Volume per atom, formation energy and density computed for crystals of space group C2/m

For 13 crystals of space group C2/m, the table gives the volume per atom, formation energy and density as calculated in VASP 6.6.1 at the r2SCAN level.

\begin{tabular}{lrrr}
\hline
crystal & volume per atom (Å³) & formation energy (eV/atom) & density (g/cm³) \\
\hline
Zr7HfN8 & 12.00 & -1.992 & 8.0 \\
Na6CdSn2 & 28.88 & -0.239 & 3.1 \\
HfTaC2 & 11.72 & -0.984 & 13.6 \\
Zr4CN3 & 12.33 & -1.800 & 7.1 \\
Sc4Te3Se & 24.35 & -1.424 & 5.5 \\
Ta3NbC4 & 11.18 & -0.721 & 12.7 \\
Ge6Te2SeS3 & 22.88 & -0.074 & 5.2 \\
HfTi5W2C8 & 10.49 & -0.804 & 8.7 \\
MgCd2C3N6 & 12.43 & -0.314 & 4.1 \\
Ti4Ta3VC8 & 10.42 & -0.906 & 8.8 \\
K4Ag2AsP & 28.92 & -0.474 & 3.4 \\
HfNb2N3 & 11.13 & -1.485 & 10.1 \\
HfNbO4 & 13.76 & -3.276 & 6.7 \\
\hline
\end{tabular}

The volume per atom and the density tend to move in opposite directions: a larger volume per atom usually comes with a lower density. The tendency does not hold for HfTaC2 and HfTi5W2C8. Although HfTaC2 has a larger volume per atom (11.72 Å³ against 10.49 Å³), its density of 13.6 g/cm³ is higher than the 8.7 g/cm³ of HfTi5W2C8. HfTaC2 is denser than HfTi5W2C8 even though its atoms take up more room. The reason is the heavier atoms of HfTaC2, with a mean atomic mass of 95.87 u against 55.10 u. The mean density is 11.7 g/cm³ among the 3 crystals that contain tantalum and 6.2 g/cm³ among the rest.